**Formation energy and density of states near the Fermi level of crystals of four elements**

The table below collects the formation energy and density of states near the Fermi level for 11 crystals of four elements, computed with PBE in SIESTA. As for the mean atomic mass, that's read straight off the formula rather than computed.

```
crystal,structure,formation energy (eV/atom),mean atomic mass (u),DOS within 0.2 eV of the Fermi level (states/eV per atom)
BaInCuH6,F-43m,-0.101,35.75,0.130
Ba2TaNbO6,P4/mmm,-2.993,64.45,0.245
CoNiPt2Si4,Pm,-0.588,77.52,0.308
CuAg2AuSn2,P-3m1,0.114,118.95,0.344
LaZn2InAs,P4/nmm,-0.386,91.88,0.382
ZrHfTiN3,Imm2,-1.916,59.93,0.392
CoPdSiGe,Pmn2_1,-0.329,66.52,0.409
Zr2HfTiSi4,Pmm2,-0.530,65.14,0.451
NaFeNiAs2,I-4m2,-0.241,57.47,0.514
Zr2TiVSi4,Pmmm,-0.456,49.20,0.544
KNaCo4Se4,C2/m,-0.350,61.37,0.772
```

Of all the crystals here, KNaCo4Se4 gives the highest density of states near the Fermi level, 0.772 states/eV per atom, and BaInCuH6 the lowest density of states near the Fermi level, 0.130 states/eV per atom. Sorting these crystals by density of states near the Fermi level tells us nothing clear about their mean atomic mass.